For 7 crystals of four elements, the longitudinal speed of sound, Poisson's ratio and volume per atom were calculated with PET-MAD-S 1.6, using UPET, and are given below.

```
crystal      structure  longitudinal speed of sound (km/s)  Poisson's ratio  volume per atom (Å³)
AlB3As2P2          R3m                               7.667            0.209                 14.54
Zr3HfTiN5           Cm                               6.929            0.240                 11.58
Al5InSb2As4         Pm                               4.897            0.271                 25.91
TiWCN              R3m                               6.480            0.277                 10.09
Ga2InAsN2         P3m1                               5.397            0.308                 16.25
Cd2SnPbP4          I-4                               4.166            0.316                 26.24
MgCd3Se2S2        P3m1                               4.069            0.359                 26.35
```

In most cases, a higher longitudinal speed of sound went with a lower Poisson's ratio. One counterexample was TiWCN, whose longitudinal speed of sound of 6.480 km/s was higher than that of Al5InSb2As4, at 4.897 km/s. Its Poisson's ratio, 0.277, was nevertheless higher than the 0.271 found for Al5InSb2As4. The calculated Poisson's ratio was highest for MgCd3Se2S2 (0.359) and lowest for AlB3As2P2 (0.209).